I ran 11 crystals of space group Pm-3m through VASP at the PBE level. The table gives their density and volume per atom.

```json
[
  {"crystal": "Cs3KSb", "density (g/cm³)": 2.13, "volume per atom (Å³)": 87.33},
  {"crystal": "Rb3LuTe4", "density (g/cm³)": 4.80, "volume per atom (Å³)": 40.70},
  {"crystal": "CsV3Ag", "density (g/cm³)": 4.49, "volume per atom (Å³)": 29.14},
  {"crystal": "Zn2Ge3", "density (g/cm³)": 5.02, "volume per atom (Å³)": 23.06},
  {"crystal": "Cr3MoSb", "density (g/cm³)": 5.96, "volume per atom (Å³)": 20.84},
  {"crystal": "Ta4Cu", "density (g/cm³)": 13.26, "volume per atom (Å³)": 19.72},
  {"crystal": "Cd3NiO", "density (g/cm³)": 7.39, "volume per atom (Å³)": 18.51},
  {"crystal": "YRu3Si", "density (g/cm³)": 7.88, "volume per atom (Å³)": 17.70},
  {"crystal": "Tc", "density (g/cm³)": 9.92, "volume per atom (Å³)": 16.23},
  {"crystal": "LuF4", "density (g/cm³)": 6.61, "volume per atom (Å³)": 12.61},
  {"crystal": "Ta3SiO4", "density (g/cm³)": 11.43, "volume per atom (Å³)": 11.53}
]
```

Crystals with a larger volume per atom mostly have a lower density. It's a tendency, not a rule. The trend breaks for Ta4Cu and LuF4. Their volumes per atom are 19.72 Å³ and 12.61 Å³, their densities 13.26 g/cm³ and 6.61 g/cm³. So Ta4Cu has the larger volume per atom but a higher density. Why is Ta4Cu denser than LuF4 with more volume per atom? Its atoms are heavier on average, at 157 u against 50 u.